This table collects calculated maximum atomic spin moment, density of states near the Fermi level and degree of spin polarisation near the Fermi level for 13 crystals of two elements, obtained with LDA as implemented in SIESTA. The crystal structures were relaxed with PBE before these calculations. Mean atomic masses were obtained from the formulas, not from the calculations.

<table>
<tr><th>crystal</th><th>max. spin moment of an atom (μB)</th><th>DOS within 0.2 eV of the Fermi level (states/eV per atom)</th><th>mean atomic mass (u)</th><th>degree of spin polarisation (%)</th></tr>
<tr><td>NiPd5 (P-3m1)</td><td>0.88</td><td>1.934</td><td>98.47</td><td>36</td></tr>
<tr><td>Ni3Ru (R-3m)</td><td>0.47</td><td>1.759</td><td>69.29</td><td>32</td></tr>
<tr><td>Ni3Pt (C2/c)</td><td>0.67</td><td>1.706</td><td>92.79</td><td>72</td></tr>
<tr><td>NiPt3 (Cu3Au type)</td><td>0.74</td><td>1.695</td><td>160.98</td><td>44</td></tr>
<tr><td>Co2Ru (C2/m)</td><td>1.12</td><td>1.645</td><td>72.98</td><td>11</td></tr>
<tr><td>FeCo3 (Cu3Au type)</td><td>2.51</td><td>1.227</td><td>58.16</td><td>55</td></tr>
<tr><td>VPd3 (Cu3Au type)</td><td>1.43</td><td>1.210</td><td>92.55</td><td>89</td></tr>
<tr><td>Fe3Ni5 (Pmm2)</td><td>2.58</td><td>1.035</td><td>57.62</td><td>63</td></tr>
<tr><td>Fe2Co5 (C2/m)</td><td>2.54</td><td>1.019</td><td>58.05</td><td>57</td></tr>
<tr><td>FeCo (Cmmm)</td><td>2.58</td><td>0.989</td><td>57.39</td><td>66</td></tr>
<tr><td>FeNi (R-3m)</td><td>2.44</td><td>0.930</td><td>57.27</td><td>54</td></tr>
<tr><td>Fe2Pt (C2/m)</td><td>2.73</td><td>0.874</td><td>102.26</td><td>57</td></tr>
<tr><td>Fe2Si (P-3m1)</td><td>2.56</td><td>0.697</td><td>46.59</td><td>29</td></tr>
</table>

Among these crystals, the highest density of states near the Fermi level belongs to NiPd5, at 1.934 states/eV per atom, and the lowest to Fe2Si, at 0.697 states/eV per atom. Across the table, maximum atomic spin moment and density of states near the Fermi level tend to move in opposite directions: where the maximum atomic spin moment is larger, the density of states near the Fermi level is mostly lower. For Fe3Ni5 and FeNi, the tendency is reversed. Although Fe3Ni5 has the larger maximum atomic spin moment (2.58 μB against 2.44 μB), its density of states near the Fermi level of 1.035 states/eV per atom is higher than that of FeNi, 0.930 states/eV per atom. Averaged over the 7 crystals that contain iron, the density of states near the Fermi level is 0.967 states/eV per atom, compared with 1.658 states/eV per atom for the rest. With almost equal maximum atomic spin moment, 2.51 μB for FeCo3 and 2.56 μB for Fe2Si, the two differ clearly in density of states near the Fermi level: 1.227 states/eV per atom against 0.697 states/eV per atom.